## The Young's modulus, elastic constant C12, elastic constant C11 and elastic constant C44 of crystals that contain zinc

We calculated the Young's modulus, elastic constant C12, elastic constant C11 and elastic constant C44 for 8 crystals that contain zinc with LDA in the unnamed code. The results are given in the table.

| crystal | Young's modulus (GPa) | C12 (GPa) | C11 (GPa) | C44 (GPa) |
|---|---|---|---|---|
| ZnCo6GeC2 (P4/mmm) | 286 | 153.8 | 505 | 76.04 |
| MnZnS2 (P4/mmm) | 131 | 53.7 | 161 | 39.85 |
| ZnO (wurtzite) | 117 | 138.6 | 221 | 37.83 |
| Zn5CdO6 (P3m1) | 98 | 124.2 | 197 | 27.37 |
| Zn2Si (antifluorite) | 66 | 79.7 | 112 | 31.01 |
| MgZn4CdSe6 (P3m1) | 61 | 49.3 | 96 | 17.30 |
| Mg3Zn2CdSe6 (P3m1) | 49 | 46.0 | 82 | 14.57 |
| Na2MgZn (P6_3/mmc) | 19 | 24.6 | 35 | 8.07 |

The highest Young's modulus in the table belonged to ZnCo6GeC2, at 286 GPa, while Na2MgZn had the lowest Young's modulus, at 19 GPa. When the crystals were compared by elastic constant C44 and by Young's modulus, a higher elastic constant C44 was mostly matched by a higher Young's modulus. This did not hold for Zn2Si and Zn5CdO6. Although the elastic constant C44 was higher for Zn2Si (31.01 GPa) than for Zn5CdO6 (27.37 GPa), the Young's modulus of Zn2Si (66 GPa) was lower than that of Zn5CdO6 (98 GPa).